This table covers Debye temperature and lattice parameter c for 9 crystals with the wurtzite structure. The numbers come from calculations. They were run in SIESTA 5.4.2 with PBE.

```
crystal  elastic Debye temperature (K)  c (Å)
HgTe                             140.2   7.52
MnSe                             185.9   6.80
CdS                              218.2   6.84
MgSe                             262.6   6.90
InP                              290.4   6.93
CuH                              381.2   4.55
GaP                              423.0   6.44
AlP                              532.3   6.41
BP                              1051.2   5.34
```

- The lattice parameter c tends to go against the Debye temperature. Crystals whose Debye temperature is higher mostly have a lattice parameter c that is smaller.
- InP and MnSe break this trend. InP has the higher Debye temperature of the two, 290.4 K against 185.9 K. Yet its lattice parameter c is larger: 6.93 Å against 6.80 Å.
- A further exception follows. For AlP, the Debye temperature is 532.3 K. For CuH, it is 381.2 K. So AlP has the higher Debye temperature. But the lattice parameter c of AlP is larger, at 6.41 Å against 4.55 Å for CuH.